The following table gives calculated net spin moments per atom for 20 crystals that contain manganese. The calculations used AM05 and were carried out in SIESTA. Keep in mind that the geometries come from an earlier relaxation with PBEsol. The mean atomic mass follows from the formula, so it does not depend on the method used.

```
crystal                mean atomic mass (u)  net moment per atom (μB)
MnCdSb2 (P4/nmm)                      102.7                     0.000
LiMnSb2 (P4/nmm)                       76.3                     0.000
Mn3GaN (Pm-3m)                         49.7                     0.000
Mn3CuN (P-4m2)                         48.5                     0.001
MnFeP2 (Pmn2_1)                        43.2                     0.199
MnFeP2 (Cc)                            43.2                     0.357
BaMnF6 (R-3m)                          38.3                     0.375
SrMnF6 (R-3m)                          32.1                     0.375
BaMnO3 (P6_3/mmc)                      48.1                     0.590
HfMnGa2 (Cmmm)                         93.2                     0.608
TaMnGa2 (Cmmm)                         93.8                     0.662
HfMn3Fe3SiGe5 (P2)                     69.4                     0.721
Mn2AsP (Pmc2_1)                        53.9                     0.740
MnAs (Pnma)                            64.9                     0.809
RbMnTe2 (I-4m2)                        98.9                     1.000
MnGaNiRh (Pmmm)                        71.6                     1.102
MnFeCo2Ni4 (Pmm2)                      57.9                     1.274
Ba2Mn2Sb2O (P6_3/mmc)                  92.0                     1.365
Mn2SiO4 (spinel)                       28.9                     1.393
MnFe2Ni3 (P2/m)                        57.1                     1.443
```

For the 3 crystals that contain nickel, the mean net spin moment per atom comes to 1.273 μB. For all others it comes to 0.541 μB. Knowing the net spin moment per atom of a crystal in this set does not tell you much about its mean atomic mass.